# A data brief on crystals that contain phosphorus: elastic constant C13 and minimum optical phonon frequency

This brief collects calculated values of elastic constant C13 and minimum optical phonon frequency for 11 crystals that contain phosphorus. All calculations were done with MACE-MPA-0 in MACE.

```
crystal,structure,C13 (GPa),min. optical phonon at Γ (cm⁻¹)
LaNiBP,P4/nmm,63.7,65
AlIn3SbP3,R3m,39.6,58
Al4AsP3,I-42m,77.0,131
TaV2MoP4,P-6m2,147.4,58
Al2In4Sb3P3,P3m1,34.2,26
GaIn2As2P,P3m1,34.3,47
TaNbAsP,P3m1,132.3,117
GaSbAsP,R3m,-5.5,22
La4P2S3,P-6m2,29.4,-30
YCu2PS2,I4/mmm,34.2,30
BaNi2AsP,I4mm,56.8,49
```

The highest elastic constant C13 in the table belongs to TaV2MoP4, at 147.4 GPa, and the lowest to GaSbAsP, at −5.5 GPa. On the whole, the elastic constant C13 and the minimum optical phonon frequency rise together: a higher elastic constant C13 mostly goes with a higher minimum optical phonon frequency. Compare TaV2MoP4 with Al4AsP3: the elastic constant C13 is 147.4 GPa for TaV2MoP4 and 77.0 GPa for Al4AsP3, so TaV2MoP4 has the higher elastic constant C13. Its minimum optical phonon frequency, however, is lower, 58 cm⁻¹ against 131 cm⁻¹.

In this table, a negative phonon frequency stands for an imaginary frequency. It means that the structure is not stable in this form. Calculations of this kind do not show whether all of these crystals can be made, and some of them exist only on paper.